We calculate ionisation energy, band gap and electron affinity for 10 films that contain tellurium with PBE+D3(BJ), running SIESTA, and list the results below. Before these calculations, another method, PBE, relaxes the crystal structures.

```
crystal           crystal structure    film  ionisation energy (eV)  band gap (eV)  electron affinity (eV)
Mg2ZnTe2S(11-20)               P3m1   4.3 Å                     5.7          2.743                     3.0
LiInTe2(11-20)                 P3m1   4.6 Å                     5.7          2.114                     3.6
Zn4CdTeS4(11-20)                R3m   8.0 Å                     5.6          1.928                     3.6
BeCdTeSe(11-20)                P3m1  12.5 Å                     5.5          1.724                     3.8
MgHgTeSe(11-20)                 R3m   9.0 Å                     5.4          1.640                     3.8
ZnCdTe2(11-20)                 P3m1   6.8 Å                     5.4          2.147                     3.2
ZnCd2Te3(100)                 I-4m2   6.8 Å                     5.2          1.672                     3.5
Ga2TeS2(100)                 I4_1md   7.2 Å                     5.1          1.995                     3.1
B2Te5(100)                     I4/m  16.0 Å                     4.9          0.590                     4.3
Sb4Te5Se(010)                    Cm   8.5 Å                     4.8          0.914                     3.9
```

The table shows the band gap mostly running against the electron affinity: larger electron affinity, smaller band gap. Compare LiInTe2(11-20) with ZnCd2Te3(100): the electron affinity of LiInTe2(11-20) is larger (3.6 eV against 3.5 eV), and still its band gap is larger, at 2.114 eV against 1.672 eV.

Among these crystals, 3 contain sulfur. Their band gap averages 2.222 eV, while the rest average 1.543 eV. The band gap spans from 0.590 eV for B2Te5(100) to 2.743 eV for Mg2ZnTe2S(11-20).